This table collects calculated volume per atom and minimum optical phonon frequency for 8 crystals of space group R3m, obtained with PW91 as implemented in SIESTA. The mean atomic mass is not a result of the calculations but follows directly from the formula.

| crystal | mean atomic mass (u) | volume per atom (Å³) | min. optical phonon at Γ (cm⁻¹) |
|---|---|---|---|
| GaInBiAs | 117.1 | 31.75 | 33.8 |
| GaInSbAs | 95.3 | 30.20 | 43.5 |
| ZnCdSe2 | 83.9 | 26.82 | 33.3 |
| GaInAsN | 68.4 | 20.22 | 49.4 |
| KNbO3 | 36.0 | 13.26 | 178.9 |
| ZnGeN2 | 41.5 | 12.10 | 114.0 |
| MgSiN2 | 20.1 | 11.21 | 188.0 |
| TiWCN | 64.4 | 10.25 | 167.6 |

For minimum optical phonon frequency, the extremes are MgSiN2 with 188.0 cm⁻¹ and ZnCdSe2 with 33.3 cm⁻¹. There is a tendency for the minimum optical phonon frequency to be lower where the mean atomic mass is higher. For GaInBiAs and ZnCdSe2, the tendency is reversed. Although GaInBiAs has the higher mean atomic mass (117.1 u against 83.9 u), its minimum optical phonon frequency of 33.8 cm⁻¹ is higher than that of ZnCdSe2, 33.3 cm⁻¹.